**Band gap, ionisation energy and electron affinity for a set of films with (110) faces that contain carbon**

This table gives calculated values of the band gap, ionisation energy and electron affinity for 9 films with (110) faces that contain carbon. All values come from PBEsol calculations run in Quantum ESPRESSO.

| crystal | crystal structure | film | band gap (eV) | ionisation energy (eV) | electron affinity (eV) |
|---|---|---|---|---|---|
| BPC2(110) | P222_1 | 5.7 Å | 0.2 | 4.80 | 4.600 |
| CdCN2(110) | I-42d | 13.8 Å | 2.1 | 5.98 | 3.849 |
| CaC2(110) | I4/mmm | 10.8 Å | 1.2 | 4.92 | 3.731 |
| TiC(110) | zinc blende | 6.7 Å | 0.3 | 3.80 | 3.453 |
| SiC(110) | zinc blende | 6.2 Å, H-capped | 2.3 | 5.16 | 2.821 |
| SiCO4(110) | C222_1 | 4.4 Å | 6.3 | 8.58 | 2.273 |
| SnC(110) | zinc blende | 3.6 Å, H-capped | 2.9 | 5.00 | 2.061 |
| Li4PC2N3(110) | Amm2 | 8.0 Å | 3.0 | 4.92 | 1.884 |
| C(110) | diamond | 20.1 Å, H-capped | 2.0 | 2.96 | 0.990 |

The ionisation energy ranges from 2.96 eV for C(110) to 8.58 eV for SiCO4(110). The ionisation energy and the band gap tend to move together in this table, although not every pair of crystals follows the pattern. One exception is CdCN2(110), whose ionisation energy of 5.98 eV is higher than the 4.92 eV of Li4PC2N3(110), whilst its band gap, 2.1 eV, is smaller than 3.0 eV. Likewise, BPC2(110) has a higher ionisation energy than C(110) (4.80 eV and 2.96 eV), although the band gap of BPC2(110), 0.2 eV, is smaller than the 2.0 eV found for C(110).